Surface energy and mean nearest-neighbour distance of films that contain silicon

For 18 films that contain silicon, the table gives the surface energy and mean nearest-neighbour distance. These values come from calculations with PET-MAD-S 1.6, carried out in UPET.

| crystal | crystal structure | film | surface energy (J/m²) | mean nearest-neighbour distance (Å) |
|---|---|---|---|---|
| TiSi2(100) | Fddd | 6.0 Å | 2.162 | 2.43 |
| Si2C(100) | Imm2 | 6.5 Å | 1.800 | 1.90 |
| NbInSi2(11-20) | R3m | 3.4 Å | 0.887 | 2.51 |
| W2MoSi6(001) | C222 | 13.2 Å | 1.870 | 2.51 |
| WSiGe(100) | P4/nmm | 6.5 Å | 2.407 | 2.56 |
| TaSi2(0001) | P6_222 | 15.4 Å | 2.269 | 2.56 |
| TiSiGe(010) | P2_1/c | 9.8 Å | 1.783 | 2.48 |
| MgSiN2(11-20) | R-3m | 4.2 Å | 2.877 | 1.88 |
| Si2GeN4(010) | P2_1/m | 7.5 Å | 2.741 | 1.70 |
| VW2Si4Ge2(010) | Fmmm | 8.0 Å | 1.813 | 2.52 |
| Si3Ge2C(100) | Imm2 | 5.5 Å | 1.230 | 2.04 |
| SiO2(110) | rutile | 5.9 Å | 1.069 | 1.69 |
| SiGeP2(010) | Cm | 3.5 Å | 0.479 | 2.22 |
| WMoSi4(110) | C2/m | 11.8 Å | 2.342 | 2.55 |
| W3Si5Ge(010) | Cm | 9.1 Å | 2.083 | 2.54 |
| NiPtSi2(110) | P4mm | 4.6 Å | 0.845 | 2.34 |
| ZnSiN2(010) | Pna2_1 | 15.8 Å | 2.148 | 1.79 |
| ZnSiP2(11-20) | R3m | 7.6 Å | 0.727 | 2.22 |

With mean nearest-neighbour distances of 2.51 Å and 2.54 Å, NbInSi2(11-20) and W3Si5Ge(010) are nearly level, whereas their surface energies of 0.887 J/m² and 2.083 J/m² are not. If we set the mean nearest-neighbour distance against the surface energy, no clear pattern emerges for these crystals.